So what's in the table: 12 crystals that contain oxygen, with minimum optical phonon frequency, effective electron mass, Debye temperature and shear modulus for each, worked out using PBEsol in SIESTA.

| crystal | structure | min. optical phonon at Γ (cm⁻¹) | electron mass (mₑ) | elastic Debye temperature (K) | shear modulus (GPa) |
|---|---|---|---|---|---|
| ScInO3 | R32 | 154.26 | 0.335 | 501 | 67 |
| Cs2TaNbO6 | Fm-3m | -265.29 | 0.383 | 560 | 127 |
| Li2TaSbO6 | R3 | 178.05 | 0.685 | 587 | 100 |
| Na6Se2ClO8F | Fm-3m | 60.22 | 0.611 | 381 | 23 |
| Ba2TaAlO6 | Fm-3m | 142.24 | 0.806 | 543 | 112 |
| BaSrZr2O6 | Fm-3m | -141.52 | 0.471 | 561 | 99 |
| Sc2CdO4 | spinel | 123.72 | 0.354 | 488 | 57 |
| SnSiO4 | Pc | 57.75 | 0.595 | 325 | 23 |
| SrSn2PbO6 | P4/mmm | -97.88 | 0.194 | 475 | 90 |
| LiYO2 | I4_1/amd | 122.10 | 0.462 | 507 | 53 |
| Li3NbO4 | I-42m | 239.07 | 2.574 | 450 | 30 |
| AlInO3 | R32 | 143.45 | 0.256 | 587 | 89 |

- With shear modulus at 90 GPa and 89 GPa, SrSn2PbO6 and AlInO3 are practically twins there, but not in Debye temperature, where they have 475 K and 587 K.
- There's a general trend here: the higher the shear modulus, the higher the Debye temperature, more or less.
- One exception is Ba2TaAlO6 against AlInO3: Ba2TaAlO6 has the higher shear modulus (112 GPa versus 89 GPa), but its Debye temperature is lower, 543 K versus 587 K.
- Likewise, for SrSn2PbO6 and LiYO2 the shear modulus is higher for SrSn2PbO6 (90 GPa vs. 53 GPa), while the Debye temperature of SrSn2PbO6 is lower, 475 K against 507 K.
- Of the crystals listed, 3 contain tantalum. Their Debye temperature averages 563 K, against 475 K for the remaining ones.

Keep in mind what a negative entry means here. It is an imaginary phonon frequency, and it signals that the crystal is not stable in the form we computed.